Table of density of states near the Fermi level, substitution energy, distance to the site's neighbours and change in volume per atom, phosphorus-doped crystals

Calculated values (r2SCAN, the unnamed code) of the density of states near the Fermi level, substitution energy, distance to the site's neighbours and change in volume per atom are tabulated for 18 phosphorus-doped crystals.

```
crystal    crystal structure                                                               defect  DOS within 0.4 eV of the Fermi level (states/eV per atom)  substitution energy (eV)  mean distance to neighbours (Å)  change in volume (%)
TaN                  WC type                                            P-doped, cell of 36 atoms                                                        0.0                      3.13                            2.343                 2.708
NbN                  WC type  P-doped, −0.5% biaxial strain in the (0001) plane, cell of 54 atoms                                                        0.1                      3.13                            2.339                 0.788
Si3C                    Imm2                                            P-doped, cell of 32 atoms                                                        0.1                      1.02                            1.969                -0.222
Y4HfN5                  I4/m                                            P-doped, cell of 30 atoms                                                        0.1                      2.27                            2.570                 3.634
TaSi5C6                 P3m1                                            P-doped, cell of 48 atoms                                                        0.2                      1.70                            2.154                 2.373
Cu2GeS3                 Imm2                                            P-doped, cell of 30 atoms                                                        0.2                      1.05                            2.222                 0.119
MgB2                  P6/mmm                                            P-doped, cell of 72 atoms                                                        0.2                     -0.43                            1.913                 1.373
Nb4N5                   I4/m                                            P-doped, cell of 36 atoms                                                        0.2                      3.06                            2.419                 2.337
BaZnPdSb2             P4/nmm                                            P-doped, cell of 30 atoms                                                        0.3                      0.31                            2.507                -1.565
HfTaNb4N6               Amm2                                            P-doped, cell of 24 atoms                                                        0.3                      3.56                            2.372                 4.349
NbMo3C2N2               P3m1                                            P-doped, cell of 32 atoms                                                        0.3                      0.31                            2.337                 2.797
Zr2InN              P6_3/mmc                                            P-doped, cell of 32 atoms                                                        0.4                      1.78                            2.445                 2.909
MoN                 P6_3/mmc                                            P-doped, cell of 32 atoms                                                        0.4                      1.87                            2.310                 3.060
Sb3Te2                  R-3m                                            P-doped, cell of 65 atoms                                                        0.5                      1.09                            3.169                -1.039
RuO2                P4_2/mnm                                            P-doped, cell of 24 atoms                                                        0.6                      3.65                            2.137                 4.450
Ti3Se4                P6_3/m                                            P-doped, cell of 28 atoms                                                        0.6                      0.91                            2.458                -0.386
Sc3InO                 Pm-3m                                            P-doped, cell of 35 atoms                                                        0.7                      4.00                            2.409                 4.155
Ti5Se4                  I4/m                                            P-doped, cell of 27 atoms                                                        0.8                      0.27                            2.511                -0.167
```

P-doped RuO2 has the largest change in volume per atom (4.450 %) and P-doped BaZnPdSb2 the smallest change in volume per atom (-1.565 %). As a rule, the substitution energy rises with the change in volume per atom in this table. An exception is P-doped MgB2: its change in volume per atom is larger than that of P-doped Sb3Te2 (1.373 % against -1.039 %), yet its substitution energy is lower (-0.43 eV against 1.09 eV).

The energies listed are for neutral defects, with the pure elements as the source and sink of the exchanged atoms.